This table holds calculated maximum gap near the Fermi level, change in volume per atom, maximum atomic spin moment and distance to the site's neighbours for 6 point defects in crystals that contain silicon. The calculations used PBEsol and were run in the unnamed plane-wave code.

```
crystal	crystal structure	defect	max. gap near the Fermi level (eV)	change in volume (%)	max. spin moment of an atom (μB)	mean distance to neighbours (Å)
SiN2	Pa-3	Cl-doped, cell of 48 atoms	2.426	2.408	0.3	2.09
HfSiO4	I4_1/amd	Fe-doped, cell of 48 atoms	2.078	1.008	2.8	1.75
LuScSi2O7	C2	Cl-doped, cell of 33 atoms	3.879	4.294	0.2	2.73
Si3N4	Fd-3m	3.12% C	2.481	0.601	0.3	1.89
SiO2	C2	12.5% Sb	3.393	1.533	0.2	1.98
Zn4SiSnO8	I-4	Li-doped, cell of 28 atoms	1.927	-0.525	0.1	1.96
```

- In most cases, the crystal with the larger distance to the site's neighbours also has the larger change in volume per atom.
- The tendency does not hold for Li-doped Zn4SiSnO8 and Fe-doped HfSiO4. Here Li-doped Zn4SiSnO8 has the larger distance to the site's neighbours, 1.96 Å against 1.75 Å, but a smaller change in volume per atom, -0.525 % against 1.008 %.
- Compare SiO2 with 12.5% Sb (distance to the site's neighbours 1.98 Å, change in volume per atom 1.533 %) with Li-doped Zn4SiSnO8 (distance to the site's neighbours 1.96 Å, change in volume per atom -0.525 %). The distances to the site's neighbours are close, the changes in volume per atom clearly differ.
- For Cl-doped LuScSi2O7 the change in volume per atom is 4.294 %, the largest value here. For Li-doped Zn4SiSnO8 it is -0.525 %, the smallest value.